### Ionisation energy, electron affinity and band gap of films that contain indium

Below are 10 films that contain indium with their ionisation energy, electron affinity and band gap, each calculated with LDA using CP2K. Structure relaxation was done separately, with PBEsol.

```json
[
  {"crystal": "Sc2InN3(110)", "crystal structure": "I4/mmm", "film": "6.8 Å", "ionisation energy (eV)": 4.463, "electron affinity (eV)": 3.190, "band gap (eV)": 1.27},
  {"crystal": "Al2In2As3P(010)", "crystal structure": "Cm", "film": "8.2 Å", "ionisation energy (eV)": 5.315, "electron affinity (eV)": 4.166, "band gap (eV)": 1.15},
  {"crystal": "Ga2In2BiP3(010)", "crystal structure": "Cm", "film": "8.2 Å", "ionisation energy (eV)": 4.961, "electron affinity (eV)": 4.021, "band gap (eV)": 0.94},
  {"crystal": "InAs(110)", "crystal structure": "zinc blende", "film": "8.6 Å", "ionisation energy (eV)": 4.982, "electron affinity (eV)": 4.183, "band gap (eV)": 0.80},
  {"crystal": "Sc3AlInN5(110)", "crystal structure": "I4mm", "film": "4.4 Å", "ionisation energy (eV)": 4.128, "electron affinity (eV)": 3.448, "band gap (eV)": 0.68},
  {"crystal": "In6PN5(10-10)", "crystal structure": "P31m", "film": "10.9 Å", "ionisation energy (eV)": 5.367, "electron affinity (eV)": 4.961, "band gap (eV)": 0.41},
  {"crystal": "InCu3O2(0001)", "crystal structure": "R-3m", "film": "13.0 Å", "ionisation energy (eV)": 4.655, "electron affinity (eV)": 4.350, "band gap (eV)": 0.31},
  {"crystal": "AlGa2In2As5(11-20)", "crystal structure": "R3m", "film": "6.2 Å", "ionisation energy (eV)": 5.122, "electron affinity (eV)": 4.833, "band gap (eV)": 0.29},
  {"crystal": "InCuO2(11-20)", "crystal structure": "P6_3/mmc", "film": "8.3 Å", "ionisation energy (eV)": 4.945, "electron affinity (eV)": 4.745, "band gap (eV)": 0.20},
  {"crystal": "AlGaInN3(100)", "crystal structure": "C2/m", "film": "22.5 Å", "ionisation energy (eV)": 6.910, "electron affinity (eV)": 6.755, "band gap (eV)": 0.16}
]
```

Electron affinity and band gap mostly move in opposite directions here. Al2In2As3P(010) runs against this: its electron affinity is larger than that of Sc3AlInN5(110) (4.166 eV against 3.448 eV), but its band gap is larger (1.15 eV against 0.68 eV). In6PN5(10-10) and InCuO2(11-20) also deviate. The electron affinity of In6PN5(10-10) is larger (4.961 eV against 4.745 eV), but its band gap, 0.41 eV, is larger than the 0.20 eV of InCuO2(11-20). The band gap ranges from 0.16 eV for AlGaInN3(100) to 1.27 eV for Sc2InN3(110).